# Computed minimum direct gap and surface energy for films that contain hydrogen

The table lists the minimum direct gap and surface energy of 14 films that contain hydrogen, which we calculate with PBE in GPAW 26.7.0.

| crystal | crystal structure | film | minimum direct gap (eV) | surface energy (J/m²) |
|---|---|---|---|---|
| BaHCl(100) | P4/nmm | 6.6 Å | 3.567 | 0.4 |
| Na4H3F(110) | P4/mmm | 9.6 Å | 3.497 | 0.2 |
| Na3HF2(100) | C2/m | 5.0 Å | 3.415 | 0.5 |
| RbH(001) | rock salt | 12.1 Å | 3.414 | 0.2 |
| SrCaH4(100) | Pmn2_1 | 9.3 Å | 3.274 | 0.6 |
| RbNaHI(110) | P4mm | 6.1 Å | 3.244 | 0.1 |
| LiMgH3(11-20) | R3c | 5.0 Å | 3.159 | 0.6 |
| Rb2KScH6(110) | Fm-3m | 9.7 Å | 2.741 | 0.3 |
| CsH(110) | CsCl type | 10.9 Å | 2.665 | 0.1 |
| LiCuHBr(11-20) | R3m | 7.5 Å | 2.562 | 0.1 |
| RbKH2(11-20) | R-3m | 4.1 Å | 2.439 | 0.2 |
| Cs2HF(11-20) | R-3m | 8.8 Å | 2.377 | 0.2 |
| LiCuH2(110) | I-42d | 6.0 Å | 2.307 | 0.6 |
| Li2PdH4(101) | I4/mmm | 7.4 Å | 2.150 | 0.2 |

We find no clear connection between the minimum direct gap and the surface energy of these crystals. Na3HF2(100) and RbH(001) have nearly the same minimum direct gap (3.415 eV and 3.414 eV), but their surface energy differs clearly (0.5 J/m² against 0.2 J/m²).